### Mean nearest-neighbour distance and surface energy in films with (110) faces from calculations

The table below gives the mean nearest-neighbour distance and surface energy for 8 films with (110) faces. All numbers come from PET-OMAD-S+D3(BJ) calculations run in UPET 0.3.1.

| crystal | crystal structure | film | mean nearest-neighbour distance (Å) | surface energy (J/m²) |
|---|---|---|---|---|
| NaLiCl2(110) | P4/mmm | 13.4 Å | 2.561 | 0.3 |
| CdTe(110) | zinc blende | 13.8 Å | 2.753 | 0.5 |
| GaCuSe2(110) | I-42d | 9.9 Å | 2.346 | 0.7 |
| AgCl(110) | rock salt | 9.6 Å | 2.649 | 0.7 |
| GaAs(110) | Pa-3 | 12.2 Å | 2.413 | 1.1 |
| AlP(110) | zinc blende | 17.5 Å | 2.335 | 1.3 |
| HfO2(110) | Pca2_1 | 3.6 Å | 1.969 | 1.6 |
| BP(110) | zinc blende | 20.8 Å | 1.929 | 2.7 |

The mean nearest-neighbour distance ranges from 1.929 Å for BP(110) to 2.753 Å for CdTe(110). Most crystals with a higher surface energy show a smaller mean nearest-neighbour distance. This does not have to hold for every pair. One exception can be seen when CdTe(110) is compared with NaLiCl2(110). CdTe(110) has the higher surface energy, 0.5 J/m² against 0.3 J/m². But its mean nearest-neighbour distance is larger, 2.753 Å against 2.561 Å.